**The net spin moment per atom, density of states near the Fermi level and degree of spin polarisation near the Fermi level of crystals that contain platinum**

For 8 crystals that contain platinum, the net spin moment per atom, density of states near the Fermi level and degree of spin polarisation near the Fermi level given below were calculated with LDA (VWN) using FLEUR MaX-R8.1. The crystal structures were relaxed beforehand with PBEsol.

| crystal | net moment per atom (μB) | DOS within 0.2 eV of the Fermi level (states/eV per atom) | degree of spin polarisation (%) |
|---|---|---|---|
| Co2Pd5Pt (P4/mmm) | 0.725 | 1.5 | 58 |
| Fe2PdPt (Cmmm) | 1.587 | 0.7 | 43 |
| CoNi6Pt (R-3m) | 0.632 | 1.7 | 56 |
| FeNiPdPt (Pmmm) | 1.142 | 1.0 | 54 |
| Fe5Co3NiPt (P4mm) | 1.909 | 0.9 | 57 |
| CoPt3 (Cu3Au type) | 0.682 | 1.4 | 40 |
| FeNi2Pt (Cmmm) | 1.081 | 1.1 | 58 |
| Fe2Ni3Pt3 (P4mm) | 1.104 | 1.0 | 54 |

The net spin moment per atom is largest for Fe5Co3NiPt, with 1.909 μB, and smallest for CoNi6Pt, with 0.632 μB. Where the density of states near the Fermi level is higher, the net spin moment per atom is usually smaller. Take Co2Pd5Pt and CoPt3. The density of states near the Fermi level of Co2Pd5Pt is higher, 1.5 states/eV per atom against 1.4 states/eV per atom, but its net spin moment per atom, 0.725 μB, is larger than that of CoPt3, 0.682 μB.